## Effective electron mass, effective hole mass and minimum direct gap, calculated for crystals that contain tungsten

This table holds calculated effective electron mass, effective hole mass and minimum direct gap for 12 crystals that contain tungsten. The method was LDA, and the program was GPAW. Structures come from an earlier relaxation with PBE+D3(BJ). Unlike the other columns, mean atomic mass is taken from the formula, not calculated.

| crystal | electron mass (mₑ) | hole mass (mₑ) | mean atomic mass (u) | minimum direct gap (eV) |
|---|---|---|---|---|
| WTeSe (P6_3mc) | 0.4 | 0.964 | 130.14 | 1.4 |
| W4Te3Se5 (P3m1) | 0.5 | 1.095 | 126.08 | 1.0 |
| WMoTe2Se2 (P3m1) | 0.5 | 1.045 | 115.49 | 1.2 |
| WSe2 (P6_3/mmc) | 0.4 | 0.834 | 113.93 | 1.5 |
| Au2WS4 (P-42m) | 0.5 | 0.665 | 100.86 | 0.9 |
| W2TeS3 (P3m1) | 0.4 | 0.779 | 98.58 | 1.1 |
| WSeS (R3m) | 0.5 | 0.709 | 98.29 | 1.8 |
| W4Se3S5 (P3m1) | 0.5 | 0.945 | 94.38 | 1.2 |
| W4SeS7 (P3m1) | 0.5 | 0.813 | 86.56 | 1.4 |
| W2MoSe2S4 (Cm) | 0.6 | 0.690 | 83.31 | 1.4 |
| WS2 (P6_3/mmc) | 0.5 | 0.630 | 82.65 | 1.8 |
| WMoO4 (P-6m2) | 0.6 | 0.475 | 57.30 | 1.3 |

As a rule, though not in every case, the crystals with a higher mean atomic mass also have a larger effective hole mass. Au2WS4 and W4SeS7 go against this tendency. The mean atomic mass of Au2WS4 is 100.86 u and that of W4SeS7 is 86.56 u, but the effective hole mass of Au2WS4, 0.665 mₑ, is smaller than that of W4SeS7, 0.813 mₑ. At the ends of the effective hole mass range stand WMoO4, with 0.475 mₑ, and W4Te3Se5, with 1.095 mₑ.